# Computed defect formation energy, outward shift of the neighbours and maximum shift of a host atom for a set of point defects in crystals that contain sulfur

The following table collects defect formation energy, outward shift of the neighbours and maximum shift of a host atom for 6 point defects in crystals that contain sulfur. These are calculated values, obtained with SevenNet-l3i5 using SevenNet.

```
crystal  crystal structure                                               defect  defect formation energy (eV)  mean outward shift of neighbours (Å)  max. shift of a host atom (Å)
CdS            zinc blende                         Cd vacancy, cell of 31 atoms                          1.88                                 −0.12                           0.12
NaBiS2                R-3m                  Na-on-Bi antisite, cell of 28 atoms                         −0.07                                  0.08                           0.12
ZnCdSeS               P3m1  Cd vacancy (next to 3 S and 1 Se), cell of 31 atoms                          3.01                                 −0.17                           0.20
Pb2SeS                R-3m                         Se vacancy, cell of 51 atoms                          1.57                                  0.11                           0.13
CrAuS2                R-3m                         Au vacancy, cell of 27 atoms                          0.21                                 −0.06                           0.13
ZnS               wurtzite                          S vacancy, cell of 35 atoms                          2.42                                 −0.21                           1.14
```

Among the crystals in the table, the Se vacancy in Pb2SeS has the largest outward shift of the neighbours (0.11 Å), and the S vacancy in ZnS has the smallest outward shift of the neighbours (−0.21 Å). The outward shift of the neighbours and the defect formation energy tend to move in opposite directions: where the outward shift of the neighbours is larger, the defect formation energy is mostly lower. The tendency is not without exceptions. Compare the Cd vacancy in ZnCdSeS with the S vacancy in ZnS: the outward shift of the neighbours of the Cd vacancy in ZnCdSeS, −0.17 Å, is larger than the −0.21 Å of the S vacancy in ZnS, and yet the defect formation energy of the Cd vacancy in ZnCdSeS, 3.01 eV, is higher than that of the S vacancy in ZnS, 2.42 eV. The defects are neutral, and their energies refer to atoms exchanged with the pure elements.